Magnesium vacancies: calculated defect formation energy and maximum shift of a host atom

This table holds the defect formation energy and maximum shift of a host atom that I calculated for 11 magnesium vacancies. The calculations were done with PET-OMat-S in UPET 0.3.1.

```
crystal   crystal structure                                                                   defect  defect formation energy (eV)  max. shift of a host atom (Å)
Mg2SnBr6                  –                                      Mg vacancy, sheet, cell of 26 atoms                         4.317                          0.583
MgSiN2               Pna2_1                                             Mg vacancy, cell of 31 atoms                         5.931                          0.258
MgZn2O3                P3m1  Mg vacancy, +0.75% biaxial strain in the (0001) plane, cell of 23 atoms                         7.853                          0.235
MgZnGeO4         I2_12_12_1                                             Mg vacancy, cell of 27 atoms                         8.804                          0.218
MgCdTe2                P3m1                                             Mg vacancy, cell of 35 atoms                         3.138                          0.213
Mg5Ge                   R32                    Mg vacancy (next to 2 Ge and 10 Mg), cell of 23 atoms                         0.615                          0.155
MgZnSe2                P3m1                               Mg vacancy (site 2 of 3), cell of 35 atoms                         4.399                          0.142
Mg2Si          antifluorite                                             Mg vacancy, cell of 23 atoms                         1.733                          0.118
MgSe              rock salt                                             Mg vacancy, cell of 53 atoms                         0.535                          0.086
Mg2Sn          antifluorite                                             Mg vacancy, cell of 23 atoms                         0.823                          0.073
MgSc                   R-3m                                             Mg vacancy, cell of 31 atoms                         1.391                          0.040
```

Of all the crystals, the Mg vacancy in MgZnGeO4 has the highest defect formation energy, at 8.804 eV, and the Mg vacancy in MgSe has the lowest, at 0.535 eV. On the whole, a larger maximum shift of a host atom goes with a higher defect formation energy in this table. The Mg vacancy in Mg2SnBr6 and the Mg vacancy in MgZnGeO4 are an exception. The Mg vacancy in Mg2SnBr6 has the larger maximum shift of a host atom (0.583 Å against 0.218 Å). Yet its defect formation energy is lower, at 4.317 eV against 8.804 eV. Among the entries, 3 crystals contain zinc. Their mean defect formation energy comes to 7.019 eV, while the remaining crystals give 2.310 eV. I treat the defects as neutral and give their energies for exchange of atoms with the pure elements.